### Calculated outward shift of the neighbours, defect formation energy and maximum shift of a host atom of zinc vacancies in crystals that contain oxygen

Below are calculated values of the outward shift of the neighbours, defect formation energy and maximum shift of a host atom for 16 zinc vacancies in crystals that contain oxygen. The method is SevenNet-0, and the program is SevenNet.

```json
[
  {"crystal": "Mg2ZnO3", "crystal structure": "P-3m1", "defect": "Zn vacancy, cell of 23 atoms", "mean outward shift of neighbours (Å)": 0.08, "defect formation energy (eV)": 4.9, "max. shift of a host atom (Å)": 0.09},
  {"crystal": "MgZn3O4", "crystal structure": "Pm-3m", "defect": "Zn vacancy, cell of 31 atoms", "mean outward shift of neighbours (Å)": 0.14, "defect formation energy (eV)": 3.7, "max. shift of a host atom (Å)": 0.15},
  {"crystal": "MgZnGe2O6", "crystal structure": "R3", "defect": "Zn vacancy, cell of 39 atoms", "mean outward shift of neighbours (Å)": 0.09, "defect formation energy (eV)": 4.7, "max. shift of a host atom (Å)": 0.17},
  {"crystal": "ZnCO3", "crystal structure": "R-3c", "defect": "Zn vacancy, cell of 39 atoms", "mean outward shift of neighbours (Å)": 0.13, "defect formation energy (eV)": 5.1, "max. shift of a host atom (Å)": 0.17},
  {"crystal": "Mg2ZnCuO4", "crystal structure": "P-6m2", "defect": "Zn vacancy, cell of 31 atoms", "mean outward shift of neighbours (Å)": 0.14, "defect formation energy (eV)": 2.8, "max. shift of a host atom (Å)": 0.19},
  {"crystal": "ZnO", "crystal structure": "R3m", "defect": "Zn vacancy, +1% biaxial strain in the (111) plane, cell of 31 atoms", "mean outward shift of neighbours (Å)": 0.27, "defect formation energy (eV)": 2.5, "max. shift of a host atom (Å)": 0.28},
  {"crystal": "Zn6CdO7", "crystal structure": "C2/m", "defect": "Zn vacancy (site 2 of 3), cell of 41 atoms", "mean outward shift of neighbours (Å)": 0.17, "defect formation energy (eV)": 3.0, "max. shift of a host atom (Å)": 0.29},
  {"crystal": "MgZn2O3", "crystal structure": "Cmc2_1", "defect": "Zn vacancy (site 1 of 2), cell of 23 atoms", "mean outward shift of neighbours (Å)": 0.24, "defect formation energy (eV)": 5.6, "max. shift of a host atom (Å)": 0.32},
  {"crystal": "MgZnO2", "crystal structure": "Cm", "defect": "Zn vacancy (site 1 of 4), cell of 31 atoms", "mean outward shift of neighbours (Å)": 0.26, "defect formation energy (eV)": 5.5, "max. shift of a host atom (Å)": 0.33},
  {"crystal": "ZnCdO2", "crystal structure": "P3m1", "defect": "Zn vacancy (site 2 of 2), cell of 31 atoms", "mean outward shift of neighbours (Å)": 0.29, "defect formation energy (eV)": 4.9, "max. shift of a host atom (Å)": 0.37},
  {"crystal": "Mg2ZnCdO4", "crystal structure": "P3m1", "defect": "Zn vacancy, cell of 31 atoms", "mean outward shift of neighbours (Å)": 0.27, "defect formation energy (eV)": 5.3, "max. shift of a host atom (Å)": 0.38},
  {"crystal": "ScZn3GaO6", "crystal structure": "R3m", "defect": "Zn vacancy (site 3 of 3), cell of 32 atoms", "mean outward shift of neighbours (Å)": 0.33, "defect formation energy (eV)": 5.3, "max. shift of a host atom (Å)": 0.39},
  {"crystal": "Zn3CdO4", "crystal structure": "P3m1", "defect": "Zn vacancy (site 1 of 3), cell of 31 atoms", "mean outward shift of neighbours (Å)": 0.26, "defect formation energy (eV)": 5.0, "max. shift of a host atom (Å)": 0.40},
  {"crystal": "Mg2Zn2CdO5", "crystal structure": "R3m", "defect": "Zn vacancy (site 1 of 2), cell of 29 atoms", "mean outward shift of neighbours (Å)": 0.34, "defect formation energy (eV)": 5.3, "max. shift of a host atom (Å)": 0.40},
  {"crystal": "MgZnCd2O4", "crystal structure": "Amm2", "defect": "Zn vacancy, cell of 31 atoms", "mean outward shift of neighbours (Å)": 0.39, "defect formation energy (eV)": 5.0, "max. shift of a host atom (Å)": 0.56},
  {"crystal": "MgZn5O6", "crystal structure": "Cm", "defect": "Zn vacancy (site 2 of 5), cell of 35 atoms", "mean outward shift of neighbours (Å)": 0.31, "defect formation energy (eV)": 5.2, "max. shift of a host atom (Å)": 0.63}
]
```

As a tendency, the outward shift of the neighbours is larger in crystals whose maximum shift of a host atom is larger. This does not hold for every pair. The Zn vacancy in Zn3CdO4 and the Zn vacancy in ZnCdO2 go against this tendency. The maximum shift of a host atom of the Zn vacancy in Zn3CdO4 is larger, 0.40 Å against 0.37 Å. Yet its outward shift of the neighbours is smaller, 0.26 Å against 0.29 Å.

Each defect is neutral. Its energy is given for atoms exchanged with the pure elements.